### Crystals that contain oxygen and their effective hole masses

Below, the table shows the effective hole masses of 14 crystals that contain oxygen, as we calculate them with PBE in CP2K. The calculations use crystal structures that we relax beforehand with PBEsol. Unlike the other columns, the mean atomic mass is not a calculated result but follows from the formula. The calculations leave open whether each crystal can be made. Some of them are known only on paper.

```
crystal     structure  mean atomic mass (u)  hole mass (mₑ)
ZrPb4O6          R-3c                 92.37           0.852
HfSnPb3O7        I4mm                 85.90           1.035
ZrPbBi2O6        Pmm2                 81.24           1.128
LuTaO4          P-4m2                 69.99           1.395
Ti2SnPb3O9     P4/mmm                 65.34           0.467
LiHfTiBiO6         R3                 53.83           2.265
Ti2GePbO6      P4/mmm                 47.16           0.424
Y2HfTiO7           Cm                 46.92           1.548
GeSnO4           Cmmm                 42.56           1.447
Sr3Zr2TiO9       Cmmm                 42.48           1.412
LaScAlInO6        I-4                 42.17           1.201
Sc4ZrHfO10       Amm2                 38.10           1.579
Si2GeSnO8        P3m1                 31.29           1.998
Mg2SiO4        spinel                 20.10           2.916
```

Most crystals follow one pattern here: the larger the effective hole mass, the lower the mean atomic mass. Compared with LaScAlInO6, LiHfTiBiO6 goes against the trend. It has a larger effective hole mass, 2.265 mₑ instead of 1.201 mₑ, and still its mean atomic mass of 53.83 u is higher than the 42.17 u of LaScAlInO6.